### Table of density, formation energy and volume per atom for crystals of four elements

Calculations with PBEsol in VASP gave the density, formation energy and volume per atom of the 7 crystals of four elements shown below.

| crystal | structure | density (g/cm³) | formation energy (eV/atom) | volume per atom (Å³) |
|---|---|---|---|---|
| Sc4AlIn2N7 | I4mm | 5.62 | -1.265 | 11.280 |
| Cs2AgBiI6 | Fm-3m | 5.25 | -1.042 | 42.549 |
| HfNb2Mo3N6 | P-62m | 9.79 | -1.011 | 10.405 |
| Ti3Ta3Si2C4 | P3m1 | 8.96 | -0.784 | 12.212 |
| AlIn6Sb2As5 | Cm | 5.44 | -0.167 | 29.109 |
| Bi4P4TeS5 | P2/m | 6.18 | 0.087 | 23.942 |
| K3NaAl2In2 | P-4m2 | 3.25 | 0.108 | 27.112 |

At the two ends of the range in density stand HfNb2Mo3N6, with 9.79 g/cm³, and K3NaAl2In2, with 3.25 g/cm³. Where the density is higher, the volume per atom is mostly smaller. An exception is Cs2AgBiI6. With a higher density than K3NaAl2In2 (5.25 g/cm³ and 3.25 g/cm³), it has the larger volume per atom (42.549 Å³ and 27.112 Å³). With a mean atomic mass of 134.41 u against 52.99 u for K3NaAl2In2, Cs2AgBiI6 is the denser of the two. Its larger volume per atom does not offset this. Density is the ratio of mean atomic mass to volume per atom.